We report the band gap, density and volume per atom of 11 crystals of two elements, calculated at the PBE+D3(BJ) level with VASP. Values of the mean atomic mass are derived from the formula rather than from the calculations.

| crystal | structure | mean atomic mass (u) | band gap (eV) | density (g/cm³) | volume per atom (Å³) |
|---|---|---|---|---|---|
| MgS | P6_3mc | 28.18 | 3.55 | 2.1 | 22.2 |
| AlAs | zinc blende | 50.95 | 1.43 | 3.7 | 22.8 |
| AlN | P6_3/mmc | 20.49 | 3.45 | 3.5 | 9.7 |
| KF | rock salt | 29.05 | 6.16 | 2.5 | 19.1 |
| HSe12 | C2 | 72.97 | 0.00 | 5.3 | 23.0 |
| MoTe2 | P2_1/m | 117.05 | 0.00 | 8.0 | 24.2 |
| AlP | zinc blende | 28.98 | 1.57 | 2.4 | 20.2 |
| CsBr | CsCl type | 106.41 | 4.47 | 4.4 | 40.0 |
| ZnAu | CsCl type | 131.18 | 0.00 | 14.1 | 15.5 |
| GaSe | P6_3/mmc | 74.35 | 0.82 | 5.0 | 24.6 |
| CaB6 | Pm-3m | 14.99 | 0.07 | 2.5 | 10.0 |

Across the table, the density spans from 2.1 g/cm³ in MgS up to 14.1 g/cm³ in ZnAu. On the whole, the data show a positive tendency, with a higher density mostly found alongside a higher mean atomic mass. Comparing MgS with CaB6 illustrates a departure from the trend. With a mean atomic mass of 28.18 u against 14.99 u, MgS might be expected to follow the pattern, yet its density of 2.1 g/cm³ is lower than the 2.5 g/cm³ found for CaB6. The lower density of MgS relative to CaB6, despite its heavier atoms, arises entirely from its larger volume per atom (22.2 Å³ against 10.0 Å³). Another deviation concerns AlP and AlN. Although the mean atomic mass of AlP is higher (28.98 u versus 20.49 u), its density is lower (2.4 g/cm³ versus 3.5 g/cm³). Although its atoms are heavier, AlP is the less dense of the two because they occupy more space, with a volume per atom of 20.2 Å³ against 9.7 Å³ for AlN.